The following table covers 9 crystals of three elements. It shows their calculated formation energy, density of states near the Fermi level and Fermi velocity, obtained with PBEsol in GPAW.

```
crystal  structure  formation energy (eV/atom)  DOS within 0.2 eV of the Fermi level (states/eV per atom)  mean Fermi velocity (×10⁵ m/s)
CoCu2Sn      P-6m2                       0.459                                                        1.3                             2.2
MnFe2Co     P4/mmm                       0.060                                                        1.1                             2.1
Cu2AgPd     P4/mmm                      -0.041                                                        0.3                             8.2
HfTaC2       P-4m2                      -0.184                                                        0.3                             6.0
HgPbS2      P4/mmm                      -0.302                                                        0.2                             7.2
TiVGe2        Imm2                      -0.362                                                        0.7                             3.6
ScGa2Ru    Heusler                      -0.566                                                        0.4                             5.4
Hf2NiIr     P4/mmm                      -0.642                                                        0.8                             3.6
ZrHfN2       P-3m1                      -1.568                                                        0.4                             4.5
```

CoCu2Sn has the highest formation energy in the table, 0.459 eV/atom. At the other end, ZrHfN2 has the lowest formation energy, -1.568 eV/atom. The formation energy does not follow the density of states near the Fermi level in any obvious way. Neither one rises or falls with the other across the table. Of the crystals in the table, 3 contain hafnium. These have a mean formation energy of -0.798 eV/atom. The other crystals have a mean of -0.125 eV/atom.